The density and lattice parameter a of crystals of space group P3m1

For 13 crystals of space group P3m1, the density and lattice parameter a were calculated with PW91, using Quantum ESPRESSO 7.5. The table collects the results. The column of mean atomic masses is derived from the formulas rather than computed.

| crystal | mean atomic mass (u) | density (g/cm³) | a (Å) |
|---|---|---|---|
| Hg2TeS | 140.2 | 7.3 | 4.4714 |
| Hg2SeS | 128.1 | 7.4 | 4.3309 |
| TaVMo | 109.3 | 11.5 | 4.4047 |
| GaInSb2 | 107.0 | 5.4 | 4.5230 |
| HfMoN | 96.1 | 11.5 | 3.1601 |
| Cd2TeS | 96.1 | 5.2 | 4.4213 |
| Cd2SeS | 84.0 | 5.0 | 4.2876 |
| GaInAs2 | 83.6 | 5.2 | 4.2066 |
| Zn2TeS | 72.6 | 4.9 | 4.1066 |
| Zn3SeS2 | 56.5 | 4.4 | 3.9093 |
| Mg2TeS | 52.1 | 3.1 | 4.3152 |
| Mg2SeS | 39.9 | 2.7 | 4.1487 |
| Al3AsP2 | 36.3 | 2.8 | 3.9435 |

There is a tendency for the lattice parameter a to be larger in crystals whose mean atomic mass is higher. Compare HfMoN with Mg2TeS: a higher mean atomic mass for HfMoN (96.1 u against 52.1 u) comes with a smaller lattice parameter a (3.1601 Å against 4.3152 Å). The lattice parameter a grows step by step along Zn2TeS 4.1066 Å, Cd2TeS 4.4213 Å, Hg2TeS 4.4714 Å, where a single element moves down its group. The largest lattice parameter a belongs to GaInSb2 (4.5230 Å), the smallest lattice parameter a to HfMoN (3.1601 Å).